Calculations with PBEsol in VASP give the volume per atom and formation energy shown here. The set holds 10 crystals of four elements. The mean atomic mass is not a calculated result. It follows from the formula.

```
crystal     structure  volume per atom (Å³)  mean atomic mass (u)  formation energy (eV/atom)
Mg2CrMoN4       P-3m1                 9.053                  31.6                     -0.9738
Nb3V3CN5           Cm                 9.518                  42.8                     -1.1428
MgMn4Cd3O8       P3m1                13.987                  44.3                     -1.3265
BaMgCd2O4      P4/mmm                15.242                  56.3                     -1.4577
Mg5Zn5AgAu         Pm                17.654                  62.8                     -0.0186
ZnGaCuSe3          Cm                21.861                  72.6                     -0.5153
Pt4RuMoSi6         Pm                14.388                  95.5                     -0.6852
GaTlSeS           R3m                22.160                  96.3                     -0.4515
Cd4Te2SeS        Pmm2                30.175                 102.0                     -0.4577
MgAu2Sn2Pb        R3m                24.245                 143.8                     -0.2745
```

At the top of the range is Cd4Te2SeS, with the largest volume per atom: 30.175 Å³. At the bottom is Mg2CrMoN4, with 9.053 Å³. In most cases, the mean atomic mass is higher when the volume per atom is larger. This is a tendency, not a law. Not every crystal fits. Mg5Zn5AgAu has a larger volume per atom than Pt4RuMoSi6 (17.654 Å³ against 14.388 Å³), but a lower mean atomic mass (62.8 u against 95.5 u). The 3 crystals that contain selenium have a mean volume per atom of 24.732 Å³. The others average 14.870 Å³.